Below are band gaps for 8 crystals of two elements. These are calculated values, obtained with SG4 in VASP 6.6.1. All structures had first been relaxed using r2SCAN+D3(BJ). The atomic mass column is taken from the formula. It was not calculated.

```
crystal           band gap (eV)  mean atomic mass (u)
CO2 (Pbcn)                6.829                    15
CS2 (Pbcn)                2.813                    25
ZrS2 (CdI2 type)          0.816                    52
Se2C (Pbcn)               2.051                    57
PtS2 (CdI2 type)          0.561                    86
Te2C (Pbcn)               0.833                    89
PtSe (R-3m)               0.000                   137
PtTe (R-3m)               0.000                   161
```

Mean band gap: 3.131 eV for the 4 crystals that contain carbon, 0.344 eV for the rest. The band gap and the mean atomic mass tend to move in opposite directions in this table. Se2C and ZrS2 go against this tendency. Se2C has the larger band gap of the two (2.051 eV against 0.816 eV). Yet its mean atomic mass is higher: 57 u against 52 u.